## Calculated maximum gap near the Fermi level, substitution energy and maximum atomic spin moment of gallium-doped crystals

For 8 gallium-doped crystals, we calculated the maximum gap near the Fermi level, substitution energy and maximum atomic spin moment with r2SCAN, using VASP, and gathered the results in the table.

| crystal | crystal structure | defect | max. gap near the Fermi level (eV) | substitution energy (eV) | max. spin moment of an atom (μB) |
|---|---|---|---|---|---|
| Hf3Si3N8 | C2 | Ga-doped, cell of 28 atoms | 2.2 | 1.961 | 0.201 |
| Cs2PdC2 | P-3m1 | Ga-doped, cell of 30 atoms | 0.9 | 2.784 | 0.290 |
| ZrTiP2Cl2 | – | Ga-doped, sheet, cell of 36 atoms | 1.2 | 2.219 | 0.164 |
| Si3Sn3N8 | C2 | Ga-doped, cell of 28 atoms | 1.6 | 2.244 | 0.129 |
| Rb4Ni3Pd3S8 | C2 | Ga-doped, cell of 36 atoms | 0.4 | 0.850 | 0.757 |
| TiO2 | Fd-3m | Ga-doped, cell of 24 atoms | 3.8 | 6.623 | 0.107 |
| Cs2ReCl6 | Fm-3m | Ga-doped, cell of 36 atoms | 1.6 | −0.363 | 2.218 |
| BiFeO3 | R3c | Ga-doped, cell of 40 atoms | 1.8 | −0.742 | 3.997 |

Here maximum atomic spin moment and substitution energy pull in opposite directions. Where the maximum atomic spin moment is larger, the substitution energy is usually lower. The trend does not hold for Ga-doped Cs2PdC2 and Ga-doped ZrTiP2Cl2. With 0.290 μB against 0.164 μB, Ga-doped Cs2PdC2 is the one whose maximum atomic spin moment is larger, but its substitution energy is higher (2.784 eV against 2.219 eV). These are neutral defects, and any atom added or removed is exchanged with its pure element.